# Mean nearest-neighbour distance, density and density of states near the Fermi level of crystals that contain lead

Calculations with PBEsol in GPAW 26.7.0 were carried out for 9 crystals that contain lead, and the resulting mean nearest-neighbour distance, density and density of states near the Fermi level are tabulated below. Unlike the other values, the mean atomic mass is obtained from the formula alone.

| crystal | mean atomic mass (u) | mean nearest-neighbour distance (Å) | density (g/cm³) | DOS within 0.2 eV of the Fermi level (states/eV per atom) |
|---|---|---|---|---|
| Pb2SO (R-3m) | 115.61 | 2.70 | 9.14 | 0.02 |
| BePbSeS (Pmm2) | 81.81 | 2.35 | 5.71 | 0.07 |
| Ge4SnPb (I-4m2) | 102.74 | 2.57 | 6.20 | 0.12 |
| Si2Ge3Pb2C (Pm) | 87.56 | 2.25 | 6.43 | 0.14 |
| Ca2Si3Pb3 (P-4m2) | 98.25 | 3.13 | 7.05 | 0.37 |
| PdPtPbSb (P3m1) | 157.62 | 2.74 | 12.53 | 0.45 |
| SnPb (rock salt) | 162.95 | 3.10 | 9.06 | 0.58 |
| BaPtPb (P-6m2) | 179.87 | 3.02 | 10.18 | 0.63 |
| Fe3RuPb4 (R3) | 137.18 | 2.63 | 12.12 | 0.64 |

The highest density of states near the Fermi level in the table is found for Fe3RuPb4 (0.64 states/eV per atom), the lowest for Pb2SO (0.02 states/eV per atom). The mean atomic mass mostly increases along with the density of states near the Fermi level. Si2Ge3Pb2C does not follow this tendency. Compared with Pb2SO, it has the higher density of states near the Fermi level (0.14 states/eV per atom against 0.02 states/eV per atom), but the lower mean atomic mass (87.56 u against 115.61 u). The tendency is likewise not followed by Fe3RuPb4 when compared with SnPb. With 0.64 states/eV per atom against 0.58 states/eV per atom, the density of states near the Fermi level of Fe3RuPb4 is higher, while its mean atomic mass of 137.18 u is lower than the mean atomic mass of 162.95 u found for SnPb.